We calculate the band gap and mean nearest-neighbour distance of 10 crystals that contain zinc with BLYP in SIESTA and collect the values in the table below. Compared with measurement, BLYP usually underestimates band gaps.

| crystal | structure | band gap (eV) | mean nearest-neighbour distance (Å) |
|---|---|---|---|
| BaZn | CsCl type | 0.0 | 3.5193 |
| TiZn | CsCl type | 0.0 | 2.7417 |
| Zn2SO | P-4m2 | 0.6 | 2.1607 |
| Mg2ZnO3 | P-3m1 | 2.9 | 2.1532 |
| MgZnIn4O8 | F-43m | 1.2 | 2.1343 |
| Zn4SO3 | P-43m | 0.6 | 2.0955 |
| Zn5CdO6 | Cm | 0.6 | 2.0394 |
| ZnO | P4_2/mnm | 1.0 | 1.9825 |
| MgZnSi2N4 | Pc | 3.4 | 1.8525 |
| ZnSeO4 | Pnma | 1.5 | 1.7958 |

The table shows a tendency for the band gap to decrease as the mean nearest-neighbour distance increases. Compare Mg2ZnO3 with Zn5CdO6: Mg2ZnO3 has the larger mean nearest-neighbour distance (2.1532 Å versus 2.0394 Å) but the larger band gap (2.9 eV versus 0.6 eV). Nearly equal mean nearest-neighbour distances, 2.1532 Å for Mg2ZnO3 and 2.1343 Å for MgZnIn4O8, come with band gaps that differ clearly, 2.9 eV and 1.2 eV.